### Point defects in crystals that contain gallium, defect formation energy, maximum gap near the Fermi level, maximum shift of a host atom and outward shift of the neighbours from calculation

We report calculated defect formation energy, maximum gap near the Fermi level, maximum shift of a host atom and outward shift of the neighbours for 15 point defects in crystals that contain gallium. Calculations used PBEsol in the unnamed code.

```
crystal        crystal structure                                                                                defect  defect formation energy (eV)  max. gap near the Fermi level (eV)  max. shift of a host atom (Å)  mean outward shift of neighbours (Å)
Al2Ga2SbAs3                 Amm2                                            As vacancy (site 2 of 2), cell of 47 atoms                         3.485                               0.360                          0.616                                -0.361
Ba2TaGaO6                 P4/mmm                                   O vacancy (next to 1 Ga and 1 Ta), cell of 29 atoms                         5.471                               0.670                          0.453                                -0.190
Ga3In2P3S3                  Pmm2                                             S vacancy (2-fold site), cell of 32 atoms                         1.097                               0.848                          0.424                                -0.361
Al5Ga3AsP7                   R3m                                            Ga vacancy (site 2 of 3), cell of 47 atoms                         4.555                               0.887                          0.240                                -0.191
AlGa2SbP2                   Imm2  Ga vacancy (next to 4 P), −2.25% biaxial strain in the (001) plane, cell of 29 atoms                         3.105                               0.652                          0.237                                -0.228
Al2Ga2GeO8                  C2/m                                   O vacancy (next to 2 Al and 1 Ge), cell of 38 atoms                         5.215                               2.215                          0.215                                 0.018
Y3Al2GaIn2N8                  Cm                                      Y-on-In antisite (site 2 of 2), cell of 32 atoms                        -3.936                               1.204                          0.198                                 0.032
Al2GaInO6                     R3                                     In-on-Al antisite (site 1 of 2), cell of 40 atoms                         4.708                               2.999                          0.193                                 0.163
GaAlN2                        Cm                                            Ga vacancy (site 1 of 3), cell of 35 atoms                         7.673                               2.158                          0.188                                 0.161
AlGaIn4P6                     Cm                                     Ga-on-In antisite (site 2 of 4), cell of 36 atoms                        -0.334                               0.972                          0.155                                -0.140
Ga3InCu4O8                  P2/m                                     In-on-Ga antisite (site 2 of 3), cell of 32 atoms                         1.384                               0.683                          0.145                                 0.126
GaInCu2O4                  P-3m1                                                   Ga-on-Cu antisite, cell of 32 atoms                        -0.145                               0.213                          0.117                                 0.032
GaN                     wurtzite                   N vacancy, +2% biaxial strain in the (0001) plane, cell of 35 atoms                         2.708                               2.009                          0.116                                -0.039
Al5Ga2InAs2P6                 P1                                      As-on-P antisite (site 6 of 6), cell of 32 atoms                         0.230                               1.401                          0.065                                 0.060
AlGa3O6                       R3                                                   Ga-on-Al antisite, cell of 40 atoms                         2.950                               3.242                          0.065                                 0.052
```

The data show a general trend of maximum shift of a host atom falling with increasing outward shift of the neighbours. For the In-on-Al antisite in Al2GaInO6 and the N vacancy in GaN the trend does not hold: the In-on-Al antisite in Al2GaInO6 has the larger outward shift of the neighbours (0.163 Å, -0.039 Å for the N vacancy in GaN), and its maximum shift of a host atom of 0.193 Å is larger than the 0.116 Å of the N vacancy in GaN. Another exception concerns the Y-on-In antisite in Y3Al2GaIn2N8 and the Ga-on-In antisite in AlGaIn4P6. Although the Y-on-In antisite in Y3Al2GaIn2N8 has the larger outward shift of the neighbours of the two (0.032 Å against -0.140 Å), the maximum shift of a host atom of the Y-on-In antisite in Y3Al2GaIn2N8 is larger (0.198 Å against 0.155 Å).

The defect energies refer to neutral defects, with atoms exchanged with the pure elements.